For 9 point defects in crystals that contain oxygen, the table lists the substitution energy, distance to the site's neighbours and change in volume per atom as computed with SevenNet-l3i5+D3(BJ). I ran all calculations in SevenNet.

<table>
<tr><th>crystal</th><th>crystal structure</th><th>defect</th><th>substitution energy (eV)</th><th>mean distance to neighbours (Å)</th><th>change in volume (%)</th></tr>
<tr><td>BaTiO3</td><td>Amm2</td><td>P-doped, cell of 30 atoms</td><td>6.347</td><td>2.2675</td><td>5.61</td></tr>
<tr><td>Cu2O</td><td>Pn-3m</td><td>Zn-doped, cell of 24 atoms</td><td>-1.065</td><td>1.8995</td><td>-3.21</td></tr>
<tr><td>Mg3Nb6O11</td><td>P-3m1</td><td>Zr-doped, cell of 40 atoms</td><td>-1.299</td><td>2.1466</td><td>0.67</td></tr>
<tr><td>MgZn3O4</td><td>I-42m</td><td>Al-doped, cell of 32 atoms</td><td>-3.011</td><td>1.8033</td><td>-0.80</td></tr>
<tr><td>ScAlCu2O4</td><td>P-3m1</td><td>F-doped, cell of 32 atoms</td><td>0.252</td><td>1.9115</td><td>0.12</td></tr>
<tr><td>Sb2O5</td><td>Cmcm</td><td>F-doped, cell of 42 atoms</td><td>-0.310</td><td>2.3080</td><td>1.85</td></tr>
<tr><td>PbO2</td><td>P4_2/mnm</td><td>N-doped, cell of 24 atoms</td><td>4.189</td><td>2.2120</td><td>1.21</td></tr>
<tr><td>Sr2ZrHfO6</td><td>I4/m</td><td>H-doped, cell of 30 atoms</td><td>5.307</td><td>2.0996</td><td>0.24</td></tr>
<tr><td>ScInO3</td><td>R3c</td><td>Ti-doped, cell of 40 atoms</td><td>-3.338</td><td>2.0318</td><td>-1.20</td></tr>
</table>

A larger change in volume per atom mostly goes along with a higher substitution energy in this set. Compare F-doped Sb2O5 and H-doped Sr2ZrHfO6. The change in volume per atom of F-doped Sb2O5 is larger (1.85 % against 0.24 %), but its substitution energy is lower (-0.310 eV against 5.307 eV), contrary to the tendency. Likewise, the change in volume per atom of Zr-doped Mg3Nb6O11 (0.67 %) is larger than that of F-doped ScAlCu2O4 (0.12 %), while the substitution energy of Zr-doped Mg3Nb6O11 (-1.299 eV) is lower than that of F-doped ScAlCu2O4 (0.252 eV). The substitution energy ranges from -3.338 eV for Ti-doped ScInO3 to 6.347 eV for P-doped BaTiO3.

Defect energies are given for neutral defects, with atoms exchanged with the pure elements.